**Density, formation energy and mean nearest-neighbour distance in a set of crystals that contain hafnium**

This table covers density, formation energy and mean nearest-neighbour distance for 14 crystals that contain hafnium. The numbers come from calculations. They were run in VASP with PBE.

```
crystal      structure  density (g/cm³)  formation energy (eV/atom)  mean nearest-neighbour distance (Å)
Hf3SiO8            R-3             9.13                       -3.13                                1.913
HfWO4            I-4m2             9.23                       -2.50                                2.027
Hf2Ti2VN5       I4/mmm             9.14                       -1.56                                2.092
ZrHfTi2N4         Pmmm             8.03                       -1.70                                2.199
ZrHf2RuN4         Pmmm            11.03                       -1.20                                2.220
HfTa3C4           Pmmm            13.88                       -0.76                                2.245
HfCo6Ge6        P6/mmm             9.35                       -0.30                                2.453
ZrHfSiGeSe8        I-4             6.05                       -0.63                                2.474
ZrHfRe2Si2          Pm            12.06                       -0.78                                2.589
HfTiGe2           Cmmm             8.75                       -0.45                                2.663
HfGaAu           P-6m2            13.60                       -0.52                                2.715
HfVSe4          P4/mmm             6.89                       -0.65                                2.756
HfNb              R-3m            11.05                        0.22                                3.056
Y2Zr3Hf2Ti        Fmm2             7.35                        0.11                                3.116
```

There is a trend here. Where the formation energy is higher, the mean nearest-neighbour distance is mostly larger as well. Not every pair fits. HfCo6Ge6 has the higher formation energy, -0.30 eV/atom compared with -0.65 eV/atom for HfVSe4. Its mean nearest-neighbour distance, 2.453 Å, is smaller than the 2.756 Å of HfVSe4. HfNb has the highest formation energy in the table, at 0.22 eV/atom. Hf3SiO8 has the lowest, at -3.13 eV/atom.